Results for point defects in crystals that contain silver: distance to the site's neighbours and change in volume per atom

The table lists the distance to the site's neighbours and change in volume per atom of 17 point defects in crystals that contain silver, which we calculate with PET-MAD-S 1.6 in UPET 0.3.1.

```
crystal	crystal structure	defect	mean distance to neighbours (Å)	change in volume (%)
Ag3AsS4	P-43m	Bi-doped, cell of 32 atoms	2.579	2.76
Al3Cu3AgPt5	P2/m	20% Au	2.768	1.68
GaAgSe2	I-42d	Hg-doped, cell of 32 atoms	2.641	1.47
Ag2CO3	P2_1/m	Mg-doped, cell of 36 atoms	1.989	0.82
LiTi2Ag	P4mm	6.25% Hf	2.982	0.81
AlAgS2	P3m1	Cd-doped, cell of 36 atoms	2.575	0.63
LaAg2	Imma	Mg-doped, cell of 24 atoms	3.179	0.38
Al2AgPd	Heusler	25% Si	2.701	0.04
Ca4Ag2PbBi	R-3m	Zn-doped, cell of 32 atoms	3.523	-0.04
Li3Ag3BrCl5	P3m1	Mg-doped, cell of 36 atoms	2.614	-0.08
InAg2BiS4	Pmn2_1	6.25% Cl	2.845	-0.37
Ag	P6_3/mmc	2.78% Pt	2.890	-0.46
AgO	P4_2/mmc	6.25% N	2.084	-0.47
AlAgSeS	Cc	12.5% Si	2.238	-0.67
AlAg	P3m1	25% Zn	2.809	-1.11
LiAg3	I4/mmm	4.17% Ni	2.781	-1.60
InAgS2	I-42d	25% Zn	2.390	-1.77
```

The distance to the site's neighbours spans from 1.989 Å for Mg-doped Ag2CO3 to 3.523 Å for Zn-doped Ca4Ag2PbBi. We find no clear connection between the distance to the site's neighbours and the change in volume per atom here. The distance to the site's neighbours barely separates Al3Cu3AgPt5 with 20% Au (2.768 Å) from AlAg with 25% Zn (2.809 Å), while the change in volume per atom does: 1.68 % against -1.11 %.